Here 8 crystals that contain sulfur are listed with longitudinal speed of sound, minimum direct gap, transverse speed of sound and shear modulus. These values were calculated in VASP 6.6.1 with PBE+D3(BJ).

| crystal | structure | longitudinal speed of sound (km/s) | minimum direct gap (eV) | transverse speed of sound (km/s) | shear modulus (GPa) |
|---|---|---|---|---|---|
| HfS2 | Pa-3 | 5.0 | 0.665 | 2.466 | 40.5 |
| Zn3SeS2 | C222 | 5.1 | 1.222 | 2.752 | 38.5 |
| SnS2 | Fd-3m | 4.3 | 1.210 | 2.532 | 28.1 |
| In4SeS3 | P1 | 3.3 | 1.369 | 1.891 | 19.7 |
| BeSnS2 | Cm | 3.6 | 2.172 | 2.139 | 18.5 |
| Ga4Te2SeS | Cm | 3.2 | 0.536 | 1.853 | 17.4 |
| CuAgS | Cmcm | 3.4 | 0.569 | 1.642 | 17.4 |
| SnS2 | I-42d | 3.1 | 1.636 | 1.772 | 12.0 |

The longitudinal speed of sound and the shear modulus tend to rise together in this table. The tendency fails for Zn3SeS2 and HfS2. The longitudinal speed of sound is 5.1 km/s for Zn3SeS2 and 5.0 km/s for HfS2. The shear modulus is 38.5 GPa for Zn3SeS2 and 40.5 GPa for HfS2, so that of Zn3SeS2 is lower.